Here are 9 films with (0001) faces. For each I give the surface energy and mean nearest-neighbour distance as I calculated them at the PET-MAD-S 1.6 level with UPET 0.3.1.

```
crystal        crystal structure    film  surface energy (J/m²)  mean nearest-neighbour distance (Å)
Ru(0001)                     hcp  17.0 Å                   2.74                                 2.61
VSi2(0001)                P6_222  10.5 Å                   2.34                                 2.46
TaSi2(0001)               P6_422   4.4 Å                   2.29                                 2.53
Zr(0001)                  P6/mmm   8.4 Å                   2.25                                 2.97
WSi2(0001)                P6_222   8.8 Å                   1.86                                 2.52
Ag(0001)                P6_3/mmc  16.3 Å                   0.91                                 2.91
Au(0001)                P6_3/mmc  11.9 Å                   0.78                                 2.92
Al(0001)                     hcp   4.7 Å                   0.78                                 2.82
Ba3GaN3(0001)             P6_3/m  11.4 Å                   0.47                                 2.22
```

The spread in mean nearest-neighbour distance is set by Zr(0001), at 2.97 Å, and Ba3GaN3(0001), at 2.22 Å. There is no pattern I can make out linking mean nearest-neighbour distance to surface energy for these crystals.